### Calculated volume per atom and maximum atomic spin moment of crystals that contain lanthanum

We calculated the volume per atom and maximum atomic spin moment of 10 crystals that contain lanthanum. The method was PBE, and the program was VASP. The results are in the table. No calculation was needed for the mean atomic mass. The formula fixed it.

| crystal | structure | volume per atom (Å³) | mean atomic mass (u) | max. spin moment of an atom (μB) |
|---|---|---|---|---|
| La2Ni17B3 | R-3m | 12.30 | 59 | 0.0 |
| LaCo2As2 | I4/mmm | 17.42 | 81 | 0.8 |
| La4Al3FeO12 | Im-3m | 11.10 | 44 | 0.9 |
| La4Co12Ge | Im-3m | 16.43 | 79 | 1.2 |
| LaFe9P5 | P6_3/mmc | 13.01 | 53 | 1.8 |
| LaMnSi2 | Cmcm | 18.55 | 63 | 2.0 |
| LaYCr2O6 | P4/mmm | 11.49 | 43 | 2.6 |
| La4CrIn | F-43m | 31.24 | 120 | 3.0 |
| La2MnAl2Rh | P2_1/m | 21.59 | 82 | 3.0 |
| La6Mn4Pd13 | Im-3m | 20.59 | 106 | 4.0 |

The volume per atom ranged from 11.10 Å³ for La4Al3FeO12 to 31.24 Å³ for La4CrIn. A larger volume per atom generally went with a higher mean atomic mass. This was a tendency, not a strict rule. Compare LaFe9P5 with La2Ni17B3. The volume per atom of LaFe9P5 was 13.01 Å³, that of La2Ni17B3 was 12.30 Å³. The mean atomic mass came to 53 u and 59 u. So the mean atomic mass of LaFe9P5 was lower, against the tendency.